## Crystals of space group I-4: band gaps

For 8 crystals of space group I-4 I calculated the band gaps with SCAN0, running the calculations in VASP 6.6.1. The table lists the results. Before these calculations, the crystal structures were relaxed with r2SCAN. The column with the mean atomic mass comes from the formulas, not from the calculations.

\begin{tabular}{lrr}
\hline
crystal & mean atomic mass (u) & band gap (eV) \\
\hline
Li2GaInS4 & 40.83 & 4.6 \\
Na2GaInS4 & 44.85 & 4.3 \\
GaInAu2S4 & 88.34 & 1.4 \\
GaInAg2S4 & 66.07 & 2.7 \\
CdCu2SnSe4 & 84.26 & 1.3 \\
Cu2HgSnSe4 & 95.28 & 0.9 \\
K2GaInS4 & 48.87 & 4.2 \\
Cu2ZnSnSe4 & 78.38 & 1.5 \\
\hline
\end{tabular}

Most crystals with a higher mean atomic mass come out with a smaller band gap. GaInAu2S4 has a higher mean atomic mass than CdCu2SnSe4 (88.34 u against 84.26 u), yet its band gap is larger (1.4 eV against 1.3 eV).

I split the table into the 5 crystals that contain indium and the others. The mean band gap is 3.4 eV for the first group and 1.2 eV for the second. Replacing one element by the next one down its group lowers the band gap each time: Li2GaInS4 4.6 eV, Na2GaInS4 4.3 eV, K2GaInS4 4.2 eV. Of all the crystals here, Li2GaInS4 has the largest band gap (4.6 eV) and Cu2HgSnSe4 the smallest band gap (0.9 eV). I should point out that these calculations say nothing about whether every crystal listed can actually be made. Some are known only on paper.